**Films with (10-10) faces: ionisation energy, electron affinity and band gap**

Below are 10 films with (10-10) faces. Their ionisation energy, electron affinity and band gap were calculated with HSE06@PBE. The program was GPAW. The atomic positions and cells had already been relaxed with PBEsol.

```
crystal               crystal structure              film  ionisation energy (eV)  electron affinity (eV)  band gap (eV)
BeO(10-10)                     wurtzite            11.7 Å                   8.402                     1.1          7.326
BaCa2F6(10-10)                    P-3m1             3.5 Å                   9.671                     1.8          7.910
BaSr2O3(10-10)                    P-3m1            12.8 Å                   3.723                     1.9          1.825
ZnS(10-10)                     wurtzite             6.6 Å                   6.776                     3.2          3.586
SiGe(10-10)                    wurtzite  16.9 Å, H-capped                   4.638                     3.4          1.262
ZnSe(10-10)                    wurtzite            10.4 Å                   6.314                     3.6          2.737
Al6SbAs5(10-10)                    P31m            18.3 Å                   5.499                     3.6          1.915
Ga3As2P(10-10)                   P6_3mc            10.2 Å                   5.284                     3.6          1.697
CdTe(10-10)                    wurtzite             7.9 Å                   5.688                     3.6          2.097
Al3In3SbAs3P2(10-10)               P31m            18.6 Å                   5.272                     3.6          1.649
```

The highest ionisation energy in the table belongs to BaCa2F6(10-10), at 9.671 eV. The lowest belongs to BaSr2O3(10-10), at 3.723 eV. Crystals with a higher ionisation energy mostly have a larger band gap as well. Compare Al3In3SbAs3P2(10-10) with BaSr2O3(10-10). Al3In3SbAs3P2(10-10) has an ionisation energy of 5.272 eV, BaSr2O3(10-10) one of 3.723 eV. Still, Al3In3SbAs3P2(10-10) has a smaller band gap, with 1.649 eV against 1.825 eV.